## Comparing mean nearest-neighbour distance, formation energy, density and density of states near the Fermi level in crystals that contain tantalum

What the table holds is the mean nearest-neighbour distance, formation energy, density and density of states near the Fermi level of 8 crystals that contain tantalum, and every value comes from an LAK calculation run in VASP.

```
crystal            mean nearest-neighbour distance (Å)  formation energy (eV/atom)  density (g/cm³)  DOS within 0.2 eV of the Fermi level (states/eV per atom)
HfTaC2 (P-6m2)                                  2.2706                     -0.7000            13.36                                                       0.56
Ta3Ru (Fm-3m)                                   2.8269                     -0.2303            15.37                                                       0.66
Ta3MoN4 (P-6m2)                                 2.2294                     -1.0131            13.21                                                       0.38
Ta2VSi6 (Fmmm)                                  2.6140                     -0.2604             7.59                                                       0.31
Ta2VN3 (R32)                                    2.1862                     -1.2452            12.14                                                       0.04
Ta3Nb (Fm-3m)                                   2.9112                      0.0047            13.89                                                       1.35
TiTaVN3 (Imm2)                                  2.1165                     -1.3000             8.95                                                       0.54
Ti2Ta2NbC5 (Imm2)                               2.2090                     -0.7903             9.17                                                       0.31
```

Of all the crystals here, Ta3Nb gives the highest density of states near the Fermi level, 1.35 states/eV per atom, and Ta2VN3 the lowest density of states near the Fermi level, 0.04 states/eV per atom. Most of the time, the crystal with the higher density is also the one with the higher density of states near the Fermi level. Take Ta2VN3 and TiTaVN3, though. The density of Ta2VN3 is higher, 12.14 g/cm³ to 8.95 g/cm³, but its density of states near the Fermi level, at 0.04 states/eV per atom, is lower than the 0.54 states/eV per atom of TiTaVN3.